Results for crystals that contain lithium: bulk modulus and lattice thermal conductivity at 300 K

Calculations with PBEsol in Quantum ESPRESSO gave the bulk modulus and lattice thermal conductivity at 300 K of 8 crystals that contain lithium. These values are collected in the table.

```
crystal	bulk modulus (GPa)	lattice thermal conductivity at 300 K (W/(m K))
LiBO2 (I-42d)	165	33
LiZnN (half-Heusler)	127	16
LiMgP (half-Heusler)	56	11
LiBeAs (P4/nmm)	57	10
LiMgAs (half-Heusler)	49	10
LiGaO2 (I4_1/amd)	137	9
Li8SeS3 (Pm-3m)	40	7
KLiTe (P4/nmm)	22	2
```

In bulk modulus, LiBO2 leads the table with 165 GPa. KLiTe comes last with 22 GPa. The lattice thermal conductivity at 300 K tends to follow the bulk modulus. It is mostly higher where the bulk modulus is higher. Check LiGaO2 and LiMgP for yourself. LiGaO2 has the higher bulk modulus (137 GPa, against 56 GPa for LiMgP), yet its lattice thermal conductivity at 300 K (9 W/(m K)) is lower than that of LiMgP (11 W/(m K)).